# Films that contain selenium: electron affinity, ionisation energy and minimum direct gap

Below you will find 11 films that contain selenium, each with its electron affinity, ionisation energy and minimum direct gap as calculated in VASP with LDA. The crystal structures themselves had been relaxed beforehand with a different method, PBE.

| crystal | crystal structure | film | electron affinity (eV) | ionisation energy (eV) | minimum direct gap (eV) |
|---|---|---|---|---|---|
| ZnSe2(110) | Pa-3 | 6.7 Å | 4.67 | 5.307 | 0.668 |
| Sn2Sb2Se5(010) | Cm | 11.8 Å | 4.12 | 4.995 | 0.887 |
| Bi2Sb2Te3Se3(010) | Cm | 8.4 Å | 4.36 | 5.170 | 0.908 |
| Sn2SeS(100) | Pmn2_1 | 8.2 Å | 4.44 | 5.309 | 0.963 |
| Pb2SeS(110) | P4/mmm | 6.1 Å | 3.42 | 4.741 | 1.327 |
| GeSe2(110) | I-42d | 10.7 Å | 4.96 | 6.299 | 1.337 |
| Cd3SeS2(11-20) | P3m1 | 6.4 Å | 4.54 | 6.045 | 1.506 |
| Zn2CdSe2S(010) | Cm | 6.1 Å | 4.31 | 5.993 | 1.683 |
| Li2Nb2SeO5(10-11) | – | 9 Å, Se at the surface | 4.82 | 6.845 | 2.082 |
| LiGaSe2(11-20) | R3m | 4.1 Å | 4.03 | 6.476 | 2.470 |
| BeSe(11-20) | wurtzite | 7.3 Å | 3.31 | 6.407 | 3.094 |

There is a tendency for a larger minimum direct gap to go with a higher ionisation energy. It is a tendency, not a strict rule. The tendency does not hold for Pb2SeS(110) and ZnSe2(110). Although Pb2SeS(110) has a larger minimum direct gap (1.327 eV against 0.668 eV), its ionisation energy (4.741 eV) is lower than that of ZnSe2(110) (5.307 eV).